We calculated the outward shift of the neighbours and maximum shift of a host atom of 6 point defects in crystals that contain carbon with PBEsol in GPAW, and the results are listed below.

```
crystal  crystal structure                                                      defect  mean outward shift of neighbours (Å)  max. shift of a host atom (Å)
MoSi4C5               P3m1                                Mo vacancy, cell of 39 atoms                                   0.1                            0.2
SiGeC                 P3m1  Si-on-C antisite (next to 1 Ge and 3 Si), cell of 24 atoms                                   0.2                            0.3
Zr3TiC4              Pm-3m                         Ti-on-Zr antisite, cell of 32 atoms                                  -0.1                            0.1
Si5C3                P-43m                 Si vacancy (next to 4 Si), cell of 31 atoms                                  -0.1                            0.1
Ga2CS                  R3m                           S-on-C antisite, cell of 28 atoms                                   0.4                            0.4
Si4GeC3              P-43m                          Si-on-C antisite, cell of 32 atoms                                   0.3                            0.3
```

If you sort the crystals by maximum shift of a host atom, the outward shift of the neighbours generally climbs along with it, if not at every single step.